**Values of elastic constant C13 and elastic constant C44 for crystals that contain cobalt**

The elastic constant C13 and elastic constant C44 shown here for 9 crystals that contain cobalt come from PET-OMat-S calculations run in UPET 0.3.1.

```
crystal            C13 (GPa)  C44 (GPa)
ZnCo4Pb (P-6m2)         54.7       11.6
In4CoPd (P4/mmm)        65.8       19.8
Co3Ir2Si10 (R-3m)      123.2       56.2
CoNi2Cu (R-3m)          99.6       67.2
Co5Mo3 (R32)           196.2       76.7
TiCoRu3Si10 (R3m)      105.5       87.0
Ti3Co3Si2Ge (P-6)      133.8      112.5
Co3NiRu (I4mm)         173.3      125.7
NbCo6W (P4/mmm)        168.8      159.5
```

The highest elastic constant C44 in the table belongs to NbCo6W, at 159.5 GPa, and the lowest elastic constant C44 belongs to ZnCo4Pb, at 11.6 GPa. The elastic constant C44 and the elastic constant C13 mostly move together, so a higher elastic constant C44 usually means a higher elastic constant C13. Ti3Co3Si2Ge doesn't follow this tendency: its elastic constant C44 is higher than that of Co5Mo3 (112.5 GPa against 76.7 GPa), yet its elastic constant C13 is lower (133.8 GPa against 196.2 GPa).